Band gaps of crystals of space group C2/m that contain silicon

I ran LDA calculations in GPAW 26.7.0 for 11 crystals of space group C2/m that contain silicon, and the table collects their band gaps. All structures come from an earlier relaxation with PBEsol. The mean atomic mass column comes from the chemical formula alone.

```
crystal     mean atomic mass (u)  band gap (eV)
LiGaSiO4                   24.11          3.496
Si3SnO8                    27.58          3.320
HfSi3O8                    32.56          3.301
ZnSiO3                     28.29          2.775
SiGe3O8                    31.16          1.978
Zn3Si2GeN6                 34.08          1.460
ZrTiSi4                    41.91          0.000
SiSnC                      52.94          0.000
Ti2SiGe                    49.11          0.000
CoNi3Si8                   38.31          0.000
W3MoSi8                    72.68          0.000
```

The 5 crystals that contain oxygen have a mean band gap of 2.974 eV. The others average 0.243 eV. I see a general tendency for a larger band gap to go with a lower mean atomic mass. One exception is HfSi3O8: its band gap is larger than that of ZnSiO3 (3.301 eV against 2.775 eV), yet its mean atomic mass is higher (32.56 u against 28.29 u).